## Table: degrees of spin polarisation near the Fermi level of crystals of three elements

This table covers 14 crystals of three elements. It shows degrees of spin polarisation near the Fermi level. These were computed with r2SCAN, using VASP 6.6.1. Mean atomic mass comes from the formula alone. No calculation is needed.

```
crystal           structure  mean atomic mass (u)  degree of spin polarisation (%)
CaFeO3     cubic perovskite                  28.8                             11.7
ZrFeCo                 Imma                  68.7                             15.8
Mn2Pd5Pt             P4/mmm                 104.6                             22.5
AlFe2Mo             Heusler                  58.7                             90.4
SmGa3Au               I-4m2                 111.3                             64.7
CoNi2Mo               F-43m                  68.1                              7.3
CoNiMo                 P3m1                  71.2                             30.9
CuAuO2                 R-3m                  73.1                              2.7
ErAlAu         half-Heusler                 130.4                             26.6
Ru3Pb2Se2              R-3m                 125.1                             39.4
Dy2NiIr             Heusler                 144.0                             86.5
CoNi2Pd3               Amm2                  82.6                             73.7
LuMn2Si2             I4/mmm                  68.2                             28.5
CoNi2Si             Heusler                  51.1                             65.1
```

The highest degree of spin polarisation near the Fermi level in the table belongs to AlFe2Mo. The lowest belongs to CuAuO2. Knowing the mean atomic mass of a crystal here does not help to guess its degree of spin polarisation near the Fermi level.